The table below lists 11 indium-doped crystals that contain germanium with their change in volume per atom and distance to the site's neighbours. All values were calculated with PBEsol in GPAW.

```
crystal	crystal structure	defect	change in volume (%)	mean distance to neighbours (Å)
GeTe	R3m	In-doped, −1.5% biaxial strain in the (0001) plane, cell of 32 atoms	0.54	3.018
V3Ge	Pm-3n	In-doped, cell of 32 atoms	1.62	2.738
SiGe4Sn3	P3m1	In-doped, cell of 32 atoms	1.46	2.624
Ge2Sn	P3m1	In-doped, cell of 24 atoms	1.36	2.613
Si3Ge7	R3m	In-doped, cell of 30 atoms	1.75	2.568
SiGe11	Cm	In-doped, cell of 24 atoms	1.74	2.560
Si3Ge2Sn	P3m1	In-doped, cell of 24 atoms	1.97	2.557
Si13Ge	Cm	In-doped, cell of 28 atoms	1.85	2.551
Cu2HgGeS4	I-42m	In-doped, cell of 32 atoms	0.78	2.522
Si3Ge3N8	Pm	In-doped, cell of 28 atoms	4.73	2.014
Si5GeN8	Pm	In-doped, cell of 28 atoms	4.77	2.008
```

The largest change in volume per atom in the table belongs to In-doped Si5GeN8, with 4.77 %, and the smallest to In-doped GeTe, with 0.54 %. The change in volume per atom and the distance to the site's neighbours tend to move in opposite directions: where the change in volume per atom is larger, the distance to the site's neighbours is usually smaller. In-doped Si3Ge7 and In-doped Cu2HgGeS4 go against this tendency. With a change in volume per atom of 1.75 %, In-doped Si3Ge7 is above In-doped Cu2HgGeS4 (0.78 %), while the distance to the site's neighbours of In-doped Si3Ge7, 2.568 Å, is larger than that of In-doped Cu2HgGeS4, 2.522 Å. If you take only the 7 crystals that contain silicon, the mean change in volume per atom is 2.61 %, compared with 1.08 % for the rest.